### Summary of minimum optical phonon frequency, shear modulus, maximum zone-centre phonon frequency without LO shift and transverse speed of sound for crystals of space group C2/m

We calculated the minimum optical phonon frequency, shear modulus, maximum zone-centre phonon frequency without LO shift and transverse speed of sound of 8 crystals of space group C2/m with EAM, using LAMMPS, and the results are given below.

\begin{tabular}{lrrrr}
\hline
crystal & min. optical phonon at Γ (cm⁻¹) & shear modulus (GPa) & max. phonon at Γ, no LO shift (cm⁻¹) & transverse speed of sound (km/s) \\
\hline
Ni3Pd2 & 104.6 & 45 & 258.4 & 2.10 \\
FePd3 & 96.1 & 56 & 233.0 & 2.24 \\
FePd & 97.5 & 53 & 251.0 & 2.28 \\
Ta3AlCo8 & 65.2 & 64 & 371.3 & 2.36 \\
CoNi2Pd & 115.0 & 57 & 284.2 & 2.43 \\
FeNi6 & 124.6 & 77 & 306.5 & 2.95 \\
Fe6Co & 101.0 & 78 & 311.1 & 3.11 \\
Fe7Co & 81.2 & 78 & 317.6 & 3.12 \\
\hline
\end{tabular}

Of all entries, the maximum zone-centre phonon frequency without LO shift was highest for Ta3AlCo8 (371.3 cm⁻¹) and lowest for FePd3 (233.0 cm⁻¹). Where the maximum zone-centre phonon frequency without LO shift was higher, the shear modulus was usually higher too.

One exception was Ni3Pd2: its maximum zone-centre phonon frequency without LO shift was higher than that of FePd3 (258.4 cm⁻¹ against 233.0 cm⁻¹), yet its shear modulus was lower (45 GPa against 56 GPa). Ta3AlCo8 and Fe6Co likewise departed from the tendency. With 371.3 cm⁻¹, Ta3AlCo8 had a higher maximum zone-centre phonon frequency without LO shift than Fe6Co, which had 311.1 cm⁻¹, but the shear modulus of Ta3AlCo8 (64 GPa) was lower than that of Fe6Co (78 GPa). Taken as a group, the 4 crystals that contain palladium averaged 256.6 cm⁻¹ in maximum zone-centre phonon frequency without LO shift, the remaining ones 326.6 cm⁻¹.